For 7 point defects in crystals that contain sodium, the table gives the maximum gap near the Fermi level and maximum atomic spin moment that rSCAN calculations in VASP yield. Before these calculations, the crystal structures were relaxed with PBE.

| crystal | crystal structure | defect | max. gap near the Fermi level (eV) | max. spin moment of an atom (μB) |
|---|---|---|---|---|
| Na5ReO6 | C2/m | Na vacancy (site 3 of 3), cell of 35 atoms | 2.27 | 0.2 |
| NaAlO2 | R-3m | Pb-doped, +1.2% biaxial strain in the (0001) plane, cell of 28 atoms | 2.42 | 0.3 |
| NaBiF4 | R-3m | Se-doped, cell of 24 atoms | 3.34 | 0.5 |
| NaLiO | P6_3/mmc | Na vacancy, cell of 23 atoms | 3.54 | 0.2 |
| NaCNO | R3m | N vacancy, cell of 31 atoms | 4.40 | 0.3 |
| Na3HfF8 | Cmcm | H interstitial, cell of 25 atoms | 5.37 | 0.5 |
| Na6BrCl5 | Cmmm | Na vacancy (site 4 of 4), cell of 23 atoms | 5.51 | 0.2 |

The data give no clear link between the maximum atomic spin moment and the maximum gap near the Fermi level.